For 10 crystals that contain cobalt, the volume per atom and maximum atomic spin moment given below were calculated with PBE, using VASP.

| crystal | structure | volume per atom (Å³) | max. spin moment of an atom (μB) |
|---|---|---|---|
| V2Co9Ni12C6 | Fm-3m | 9.4 | 1.8 |
| CoSnO3 | R-3 | 11.7 | 2.6 |
| CoMoP | Pnma | 12.1 | 0.0 |
| Zn5CoRh2 | P-1 | 14.5 | 1.0 |
| VCoSn | P-62c | 15.2 | 0.1 |
| Ba2Co5Si4 | Cmce | 16.7 | 0.0 |
| Ti5CoSn3 | P6_3/mcm | 17.8 | 0.0 |
| Y3Co2Si3 | Cmcm | 18.2 | 0.0 |
| KCo3Sn3 | Pmmn | 19.6 | 1.4 |
| Ba4Li3Co2P6 | Cmcm | 23.8 | 1.8 |

No clear relation between the maximum atomic spin moment and the volume per atom is apparent in the table.